## Table: volume per atom and formation energy of crystals of space group Cm

Here you find 11 crystals of space group Cm, each with its volume per atom and formation energy. These numbers come from PBEsol calculations run in GPAW.

| crystal | volume per atom (Å³) | formation energy (eV/atom) |
|---|---|---|
| Co2WGeO7 | 12.398 | -1.3982 |
| Li2GeSe3 | 23.394 | -0.6428 |
| Al6SbAs3P2 | 22.996 | -0.4116 |
| Ta2W4C5N | 10.541 | -0.3580 |
| Ge2Bi2Te3Se2 | 29.244 | -0.1565 |
| VMoH | 10.279 | -0.1409 |
| AlGa | 16.947 | 0.0171 |
| WSiSn | 16.313 | 0.0730 |
| HfSi5Ge5C | 20.202 | 0.0967 |
| Si11Ge3C2 | 17.702 | 0.2178 |
| Si2SnPbC2 | 17.991 | 0.4026 |

Looking at the volume per atom column, the values range from 10.279 Å³ for VMoH up to 29.244 Å³ for Ge2Bi2Te3Se2. Knowing the formation energy of a crystal here does not tell you much about its volume per atom. The 3 crystals that contain tungsten have a mean volume per atom of 13.084 Å³, while the others average 19.844 Å³.